What follows is a table of 17 crystals that contain phosphorus, each given with its volume per atom and band gap. None of these figures was measured: they come from calculations with r2SCAN+rVV10, carried out in VASP.

```
crystal	structure	volume per atom (Å³)	band gap (eV)
B4PN3	Imm2	10.786	1.72
AlB5PN5	Cm	11.963	0.00
AlB5P2N4	P3m1	12.074	0.64
Al2PN	P4/mmm	12.328	0.00
B2PN	Cmm2	12.880	0.95
Ga3B5P2N6	P3m1	13.284	0.17
WP2	I4/mmm	13.600	0.00
TaNb3As2P2	Cm	16.743	0.00
Ga2PN	Amm2	16.771	0.18
FePS3	C2/m	19.318	0.85
AlGa2P3	P3m1	20.187	1.81
GaAlP2	P-4m2	20.250	1.84
YPbPS	P4/mmm	24.257	0.00
Al2SbP	R3m	24.585	0.74
Ga2In2SbP3	P3m1	24.769	0.00
SnPI	P3m1	29.453	0.28
Ca3AsP	Pm-3m	31.302	0.59
```

In this table, the band gap and the volume per atom show no clear relation to each other. A calculation of this type cannot establish that a crystal can be made, and some of those considered here are so far known only from theory.